Crystals that contain lithium: volume per atom and formation energy

The volume per atom and formation energy below were calculated for 6 crystals that contain lithium with MACE-MPA-0, using MACE. Mean atomic mass comes from the formula, not from the calculations.

```
crystal    structure  volume per atom (Å³)  mean atomic mass (u)  formation energy (eV/atom)
LiAgPtSn       F-43m                 17.20                   107                      −0.435
LiAg2          P-62m                 16.89                    74                      −0.176
NaLiAg2O2       C2/c                 14.81                    46                      −0.922
LiLuO2      I4_1/amd                 11.82                    53                      −3.180
LiTaO3          Pnma                 10.91                    47                      −2.765
Li3SbO4       I4/mmm                  9.59                    26                      −1.941
```

As volume per atom rises, mean atomic mass mostly rises too. NaLiAg2O2 and LiLuO2 break the pattern. The volume per atom of NaLiAg2O2 is larger (14.81 Å³ against 11.82 Å³), but its mean atomic mass is lower (46 u against 53 u). Of all entries, LiAgPtSn has the largest volume per atom (17.20 Å³) and Li3SbO4 the smallest (9.59 Å³). The 3 entries that contain silver average 16.30 Å³ in volume per atom, against 10.77 Å³ for all other entries.